Below are the electron affinity, ionisation energy and band gap of 14 films that contain strontium. They were calculated with CP2K, using PBEsol. Structural relaxation had been done earlier with r2SCAN, and those structures were used as input.

```
crystal           crystal structure    film  electron affinity (eV)  ionisation energy (eV)  band gap (eV)
Sr2PdO3(001)                   Immm  12.7 Å                   2.567                   2.752            0.2
SrCaSb(100)                  I4/mmm   4.8 Å                   2.077                   2.421            0.3
Sr3CrN3(0001)                P6_3/m   5.2 Å                   1.689                   2.199            0.5
SrCaCu2P2(11-20)              P-3m1   8.0 Å                   2.835                   3.522            0.7
BaSrCa2Sb2O(100)               I4mm   4.8 Å                   1.529                   2.409            0.9
Sr3P4(010)                     Fdd2  12.9 Å                   2.404                   3.312            0.9
BaSrO2(11-20)                 P-6m2   9.1 Å                   1.088                   2.146            1.1
Sr2HfSiO6(110)                Fm-3m  10.9 Å                   3.868                   5.286            1.4
Sr2MgWO6(100)                  I4/m  11.0 Å                   3.640                   5.546            1.9
Sr2ZrTiO6(100)                 I4/m  11.2 Å                   3.328                   6.260            2.9
Sr2TaGaO6(100)                 I4/m   8.3 Å                   2.804                   5.840            3.0
SrZrO3(001)                    Pnma   5.8 Å                   1.958                   5.336            3.4
RbSrCO3F(11-20)               P-6m2  10.5 Å                   1.574                   5.211            3.6
SrF2(111)                  fluorite   9.9 Å                   1.314                   7.803            6.5
```

- Crystals with a higher ionisation energy mostly had a larger band gap as well.
- Sr2PdO3(001) was an exception when compared with BaSrO2(11-20). Its ionisation energy was higher, 2.752 eV against 2.146 eV, and yet its band gap was smaller, 0.2 eV against 1.1 eV.
- Of the entries, 3 contain calcium. Their mean ionisation energy was 2.784 eV, compared with 4.699 eV for the others.
- The highest ionisation energy was found for SrF2(111), at 7.803 eV. The lowest ionisation energy belonged to BaSrO2(11-20), at 2.146 eV.